# Results for the minimum direct gap, density and mean nearest-neighbour distance of crystals of space group P6_3mc

The table lists the minimum direct gap, density and mean nearest-neighbour distance of 10 crystals of space group P6_3mc, calculated with HSE06 in VASP 6.6.1. The mean atomic mass in the table was obtained directly from the formula and not from the calculations.

| crystal | minimum direct gap (eV) | density (g/cm³) | mean atomic mass (u) | mean nearest-neighbour distance (Å) |
|---|---|---|---|---|
| SiSn | 1.034 | 4.51 | 73.40 | 2.5958 |
| CdS | 2.123 | 4.70 | 72.23 | 2.5499 |
| MgS | 4.547 | 2.07 | 28.18 | 2.4485 |
| SiGe | 1.468 | 3.93 | 50.36 | 2.3978 |
| ZnS | 3.323 | 4.06 | 48.72 | 2.3478 |
| CaInAsO | 1.587 | 4.76 | 61.45 | 2.2915 |
| CaGaAsO | 2.518 | 4.38 | 50.18 | 2.1288 |
| CaAlAsO | 3.209 | 3.51 | 39.50 | 2.0772 |
| SiC | 4.413 | 3.24 | 20.05 | 1.8801 |
| CuCSN | 3.555 | 2.82 | 30.41 | 1.4757 |

The calculations placed SiSn at the top of the range in mean nearest-neighbour distance, with 2.5958 Å, and CuCSN at the bottom, with 1.4757 Å. The mean atomic mass tended to rise with the mean nearest-neighbour distance. The comparison of MgS with CaGaAsO ran counter to this: a mean nearest-neighbour distance of 2.4485 Å against 2.1288 Å came with a mean atomic mass of 28.18 u against 50.18 u, so the mean atomic mass of MgS was lower. In the series CaAlAsO 2.0772 Å, CaGaAsO 2.1288 Å, CaInAsO 2.2915 Å, where only one element changed down its group, the mean nearest-neighbour distance grew with each step.